**Crystals that contain cadmium: formation energy, mean nearest-neighbour distance and maximum zone-centre phonon frequency without LO shift**

Below are MACE-MPA-0 values of formation energy, mean nearest-neighbour distance and maximum zone-centre phonon frequency without LO shift for 10 crystals that contain cadmium, obtained with MACE 0.3.16.

| crystal | structure | formation energy (eV/atom) | mean nearest-neighbour distance (Å) | max. phonon at Γ, no LO shift (cm⁻¹) |
|---|---|---|---|---|
| Ba2Ca2CdPd3O8 | P4/mmm | -1.7099 | 2.1787 | 658 |
| Ga2Cd3SnO8 | Cm | -1.5906 | 2.0506 | 599 |
| CdCuO2 | P4/mmm | -0.8309 | 2.0913 | 514 |
| MgZnCd2S4 | P222_1 | -0.8775 | 2.4427 | 344 |
| Li2CdSi2Sn | R3m | -0.0719 | 2.6318 | 337 |
| Zn3CdS4 | P3m1 | -0.7502 | 2.3776 | 318 |
| InCd2O | Cmcm | -0.4708 | 2.5543 | 296 |
| CaZn5CdFe5 | P3m1 | 0.0870 | 2.5695 | 283 |
| MgCdTe2 | R3m | -0.6925 | 2.8327 | 230 |
| Mn5CdSe6 | C2/m | -0.3997 | 2.7086 | 180 |

- Crystals with a higher maximum zone-centre phonon frequency without LO shift mostly have a smaller mean nearest-neighbour distance.
- One departure: Li2CdSi2Sn exceeds InCd2O in maximum zone-centre phonon frequency without LO shift (337 cm⁻¹ against 296 cm⁻¹), while its mean nearest-neighbour distance of 2.6318 Å is larger than the 2.5543 Å of InCd2O.
- Among these crystals, MgCdTe2 shows the largest mean nearest-neighbour distance and Ga2Cd3SnO8 the smallest, with 2.8327 Å and 2.0506 Å.